This memo collects calculated shear modulus, bulk modulus and minimum optical phonon frequency for 19 crystals of space group C222. The calculations were run with PET-OMat-S in UPET.

| crystal | shear modulus (GPa) | bulk modulus (GPa) | min. optical phonon at Γ (cm⁻¹) |
|---|---|---|---|
| HfV2O6 | 10.09 | 11.6 | 68 |
| Mg3Te2Se | 16.50 | 41.9 | 35 |
| ZnNiSn8 | 15.57 | 46.8 | 39 |
| In2SbP | 22.27 | 54.6 | 23 |
| Si2Ge3Sn | 41.30 | 59.9 | 61 |
| HfNb2O6 | 9.83 | 64.7 | 65 |
| V2Zn5In | 14.57 | 73.2 | 58 |
| ZrHf2TaSi8 | 96.98 | 139.8 | 93 |
| NbMo2Ge6 | 94.31 | 148.8 | 114 |
| TiNbSi3Ge | 108.87 | 150.4 | 116 |
| HfTa2VO8 | 53.39 | 153.3 | 72 |
| ZrTaV2Si8 | 110.44 | 159.6 | 110 |
| HfNb2Si6 | 115.74 | 160.4 | 109 |
| HfTa2Si6 | 114.07 | 166.7 | 93 |
| Ta3Si4Ge2 | 116.99 | 170.1 | 98 |
| Hf2CoNi3Si4 | 73.97 | 177.2 | 95 |
| Ta2VSi6 | 128.57 | 179.7 | 119 |
| Ta2WSi6 | 135.46 | 194.6 | 123 |
| WMo2Si6 | 131.85 | 202.8 | 157 |

- At the upper end of the minimum optical phonon frequency values is WMo2Si6, with 157 cm⁻¹. At the lower end is In2SbP, with 23 cm⁻¹.
- In most cases, a higher minimum optical phonon frequency goes together with a higher shear modulus.
- One exception: HfNb2O6 has a higher minimum optical phonon frequency than In2SbP (65 cm⁻¹ against 23 cm⁻¹), while the shear modulus of HfNb2O6 is lower (9.83 GPa against 22.27 GPa).
- Splitting the table by whether the crystals contain silicon gives 11 crystals with a mean minimum optical phonon frequency of 107 cm⁻¹, and a mean of 59 cm⁻¹ for the rest.

The calculations do not establish that every crystal here can be made, and a few exist only on paper.